For 9 crystals of three elements, the mean nearest-neighbour distance and formation energy were calculated with PBEsol, using Quantum ESPRESSO, and are listed in the table.

| crystal | mean nearest-neighbour distance (Å) | formation energy (eV/atom) |
|---|---|---|
| TaVO4 (Cmmm) | 1.980 | -2.6458 |
| Zn3SO2 (Cmc2_1) | 2.035 | -1.2188 |
| ZrVC (R3m) | 2.112 | -0.4835 |
| TiCo6Ge6 (P6/mmm) | 2.414 | -0.3524 |
| CoNi2Cu (P2/m) | 2.442 | 0.0803 |
| TiMoGe (P3m1) | 2.600 | -0.0503 |
| Sr3Ga2Se6 (I4/mmm) | 2.622 | -1.2380 |
| HfTiSi2 (Cmmm) | 2.629 | -0.5502 |
| Ba4S3O (Pm-3m) | 3.096 | -2.1175 |

The formation energy ranges from -2.6458 eV/atom for TaVO4 to 0.0803 eV/atom for CoNi2Cu. Knowing the formation energy of a crystal here says little about its mean nearest-neighbour distance. A similar formation energy does not mean a similar mean nearest-neighbour distance. For Zn3SO2 and Sr3Ga2Se6, the formation energy is -1.2188 eV/atom and -1.2380 eV/atom, while the mean nearest-neighbour distance is 2.035 Å and 2.622 Å. The mean formation energy is -1.9940 eV/atom among the 3 crystals that contain oxygen and -0.4324 eV/atom among those that do not.